I calculated the formation energy, volume per atom and density of 13 crystals of three elements with PBEsol, using GPAW, and the values are collected below. Unlike the other columns, the mean atomic mass follows directly from the formula.

```
crystal	structure	formation energy (eV/atom)	mean atomic mass (u)	volume per atom (Å³)	density (g/cm³)
Mg3SeS2	I-4m2	-1.348	36	23.692	2.52
SnSiO4	P6_3	-2.031	35	19.192	3.04
CaTi2S4	I4_1/amd	-1.544	38	18.855	3.32
GaCuS2	I-42d	-0.616	49	18.596	4.41
ZrBeSi	P6_3/mmc	-0.805	43	14.265	4.98
MnZnSe2	Cm	-0.452	70	22.857	5.05
Zn2Ga5Ge	P3m1	0.106	69	19.867	5.77
HfTiSi4	F222	-0.610	56	14.917	6.28
In2AsP	Imma	-0.046	84	21.371	6.52
In8CuAu	C222	-0.064	118	23.253	8.42
W3Si5Ge	C2	-0.289	85	13.618	10.36
TaWSi2	R-3m	0.240	105	16.067	10.88
TiTa2N	P4/nmm	-0.865	106	13.862	12.69
```

The highest density I found is that of TiTa2N (12.69 g/cm³). The lowest density is that of Mg3SeS2 (2.52 g/cm³). Crystals with a higher density mostly have a higher mean atomic mass as well. HfTiSi4 and MnZnSe2 go against this. HfTiSi4 has the higher density of the two (6.28 g/cm³ against 5.05 g/cm³), but its mean atomic mass of 56 u is lower than the 70 u of MnZnSe2. I find MnZnSe2 less dense than HfTiSi4, although its atoms are heavier. The explanation is the volume per atom, which is 22.857 Å³ for MnZnSe2 and 14.917 Å³ for HfTiSi4. The 3 crystals that contain sulfur have a mean density of 3.42 g/cm³, the others one of 7.40 g/cm³.